**Computed ionisation energy, minimum direct gap, surface energy and electron affinity of selected films that contain arsenic**

Here we collect calculated ionisation energy, minimum direct gap, surface energy and electron affinity for 18 films that contain arsenic. The calculations used PBE and were run in VASP.

```
crystal            crystal structure    film  ionisation energy (eV)  minimum direct gap (eV)  surface energy (J/m²)  electron affinity (eV)
Al2GaAsN2(100)                  P2_1  10.3 Å                     5.4                     1.82                  0.795                   3.912
GaAs(11-20)                 wurtzite   4.1 Å                     5.5                     1.78                  0.403                   3.693
Ga5SbAs2P2(11-20)                R3m   4.1 Å                     5.3                     1.72                  0.405                   3.737
Ga5Sb2As3(010)                    Cm   4.2 Å                     5.0                     1.49                  0.382                   3.820
Ga2AsP(100)                   Pmn2_1   5.9 Å                     5.5                     1.36                  0.592                   4.474
In5AsP4(100)                    Imm2   8.5 Å                     5.2                     1.12                  0.543                   4.034
B2SbAs(11-20)                   P3m1   3.6 Å                     5.2                     1.03                  0.785                   4.267
K2NaAlAs2(010)                  Ibam  22.7 Å                     2.0                     1.03                  0.159                   1.240
Ga4As3P(11-20)                   R3m  10.1 Å                     5.0                     0.96                  0.589                   4.122
GaIn2As3(11-20)                 P3m1   8.5 Å                     4.9                     0.87                  0.427                   4.059
Al3Ga2Sb4As(100)                Imm2   4.3 Å                     5.0                     0.81                  0.430                   4.161
Ga2InAs3(100)                  I-4m2   6.2 Å                     4.9                     0.78                  0.546                   4.562
Al2InAs3(010)                   Imm2   6.2 Å                     5.2                     0.76                  0.718                   4.941
Ga2In2AsP3(11-20)                R3m   6.1 Å                     5.2                     0.72                  0.570                   4.649
Al2GaAs2P(010)                  Imm2   6.0 Å                     5.4                     0.70                  0.788                   4.862
In2SbAs(11-20)                   R3m   6.8 Å                     4.7                     0.54                  0.395                   4.357
Al3AsP2(11-20)                  P3m1   5.9 Å                     5.5                     0.47                  0.866                   5.092
Ga6Sb3AsP2(10-10)               P31m  18.7 Å                     4.4                     0.21                  0.324                   4.241
```

Looking at the electron affinity column, the largest value is 5.092 eV for Al3AsP2(11-20) and the smallest is 1.240 eV for K2NaAlAs2(010). Crystals with a larger electron affinity mostly have a smaller minimum direct gap, though this is a tendency and not a strict rule.

Ga2AsP(100) and GaIn2As3(11-20) go against this trend. Ga2AsP(100) has the larger electron affinity of the two (4.474 eV against 4.059 eV), yet its minimum direct gap (1.36 eV) is larger than that of GaIn2As3(11-20) (0.87 eV). B2SbAs(11-20) and Ga6Sb3AsP2(10-10) have nearly the same electron affinity (4.267 eV and 4.241 eV) but clearly different minimum direct gaps: 1.03 eV and 0.21 eV.